### Computed Young's modulus, Poisson's ratio, longitudinal speed of sound and density for crystals that contain arsenic

The table covers 12 crystals that contain arsenic. Each row gives the Young's modulus, Poisson's ratio, longitudinal speed of sound and density as calculated with r2SCAN+D4 in the unnamed plane-wave code.

```
crystal       structure  Young's modulus (GPa)  Poisson's ratio  longitudinal speed of sound (km/s)  density (g/cm³)
BAs         zinc blende                  315.9           0.1339                                 7.9             5.26
Ga4AsP3            Amm2                  137.8           0.2342                                 6.0             4.50
GaAs        zinc blende                  119.3           0.2344                                 5.1             5.35
GaAlAs2             R3m                  116.0           0.2466                                 5.5             4.53
AlAs        zinc blende                  113.5           0.2565                                 6.1             3.73
Ga3InAs4          P-43m                  104.2           0.2529                                 4.8             5.43
CaMg2As2          P-3m1                  100.1           0.2027                                 5.7             3.44
GaInAs2           P-4m2                   92.5           0.2672                                 4.6             5.50
In3AsP2           I-4m2                   83.8           0.2899                                 4.7             5.05
GaIn3As4          P-43m                   82.9           0.2799                                 4.4             5.55
InAs        zinc blende                   74.8           0.2903                                 4.2             5.59
AlIn3BiAs3         Amm2                   66.3           0.2966                                 3.9             5.77
```

The density ranges from 3.44 g/cm³ for CaMg2As2 up to 5.77 g/cm³ for AlIn3BiAs3. There is a tendency for the longitudinal speed of sound to be lower where the density is higher. An exception to this is BAs compared with CaMg2As2. Its density is higher (5.26 g/cm³ against 3.44 g/cm³), and still its longitudinal speed of sound (7.9 km/s) is higher than that of CaMg2As2 (5.7 km/s). A close match in density does not mean a close longitudinal speed of sound. BAs and GaAs have 5.26 g/cm³ and 5.35 g/cm³, but 7.9 km/s and 5.1 km/s. Along BAs 5.26 g/cm³, AlAs 3.73 g/cm³, GaAs 5.35 g/cm³, InAs 5.59 g/cm³, with a single element swapped down the group, the density does not change steadily in either direction.